# Exercise: comparing density of states near the Fermi level, change in volume per atom and distance to the site's neighbours across zinc-doped crystals

Here are 8 zinc-doped crystals together with their density of states near the Fermi level, change in volume per atom and distance to the site's neighbours. These values are calculated, not measured: the method is PBEsol, and the program is Quantum ESPRESSO.

<table>
<tr><th>crystal</th><th>crystal structure</th><th>defect</th><th>DOS within 0.4 eV of the Fermi level (states/eV per atom)</th><th>change in volume (%)</th><th>mean distance to neighbours (Å)</th></tr>
<tr><td>Al7CuRu8</td><td>I4/mmm</td><td>Zn-doped, cell of 32 atoms</td><td>0.850</td><td>0.005</td><td>2.57</td></tr>
<tr><td>Ti4C3</td><td>R-3m</td><td>Zn-doped, cell of 28 atoms</td><td>0.538</td><td>−0.605</td><td>2.22</td></tr>
<tr><td>AlNi</td><td>CsCl type</td><td>Zn-doped, cell of 32 atoms</td><td>0.455</td><td>−0.181</td><td>2.50</td></tr>
<tr><td>Ga2Pt</td><td>antifluorite</td><td>Zn-doped, cell of 24 atoms</td><td>0.420</td><td>−0.322</td><td>2.59</td></tr>
<tr><td>SrCu2As2</td><td>I4/mmm</td><td>Zn-doped, cell of 25 atoms</td><td>0.377</td><td>1.207</td><td>2.51</td></tr>
<tr><td>Nb2AlC</td><td>P6_3/mmc</td><td>Zn-doped, cell of 32 atoms</td><td>0.374</td><td>−0.053</td><td>2.97</td></tr>
<tr><td>GaInTe2</td><td>R-3m</td><td>Zn-doped, cell of 28 atoms</td><td>0.322</td><td>−1.899</td><td>2.90</td></tr>
<tr><td>CuSn</td><td>NiAs type</td><td>Zn-doped, cell of 32 atoms</td><td>0.316</td><td>0.875</td><td>2.70</td></tr>
</table>

Reading down the density of states near the Fermi level column, Zn-doped Al7CuRu8 has the highest value at 0.850 states/eV per atom, and Zn-doped CuSn has the lowest at 0.316 states/eV per atom. As a rule, a higher density of states near the Fermi level tends to come with a smaller distance to the site's neighbours in this table, though not in every case.

An exception appears with Zn-doped Al7CuRu8 and Zn-doped AlNi. Although Zn-doped Al7CuRu8 has the higher density of states near the Fermi level (0.850 states/eV per atom against 0.455 states/eV per atom), its distance to the site's neighbours of 2.57 Å is larger than the 2.50 Å of Zn-doped AlNi. Here is one more exception to the tendency. Compare Zn-doped Nb2AlC (density of states near the Fermi level: 0.374 states/eV per atom, distance to the site's neighbours: 2.97 Å) with Zn-doped CuSn (density of states near the Fermi level: 0.316 states/eV per atom, distance to the site's neighbours: 2.70 Å). Of the two, Zn-doped Nb2AlC has the higher density of states near the Fermi level, but its distance to the site's neighbours is larger. Among the crystals, 3 contain aluminium. Their density of states near the Fermi level averages 0.560 states/eV per atom, and that of the other crystals averages 0.395 states/eV per atom.